For 12 crystals that contain magnesium, the formation energy and net spin moment per atom were calculated with PBE+U, using VASP. The results are given in the table below.

| crystal | formation energy (eV/atom) | net moment per atom (μB) |
|---|---|---|
| MgFeSiO4 (Pnma) | -2.770 | 0.00 |
| Mg3V2O8 (Cmce) | -2.770 | 0.00 |
| Mg2Nb2CrO8 (C2/c) | -2.914 | 0.00 |
| Na2MgV2O7 (P-42_1m) | -2.497 | 0.00 |
| MgCrTl2F7 (Ima2) | -2.918 | 0.27 |
| Mg3Cr2O7 (Cmcm) | -2.458 | 0.33 |
| MgV4MnO8 (Imm2) | -2.527 | 0.36 |
| Cs3MgCo2F9 (P6_3/mmc) | -2.911 | 0.40 |
| Mg3FeCoO6 (R-3c) | -2.147 | 0.46 |
| Mg2Cr3O8 (P6_3mc) | -2.377 | 0.46 |
| MgMn5O7F (R3m) | -2.266 | 0.86 |
| MgCr4O7 (C2/c) | -2.171 | 1.00 |

In most cases, a higher formation energy goes together with a larger net spin moment per atom. Compare Na2MgV2O7 and Cs3MgCo2F9: the formation energy is higher for Na2MgV2O7 (-2.497 eV/atom as opposed to -2.911 eV/atom), yet the net spin moment per atom of Na2MgV2O7 is smaller, at 0.00 μB against 0.40 μB.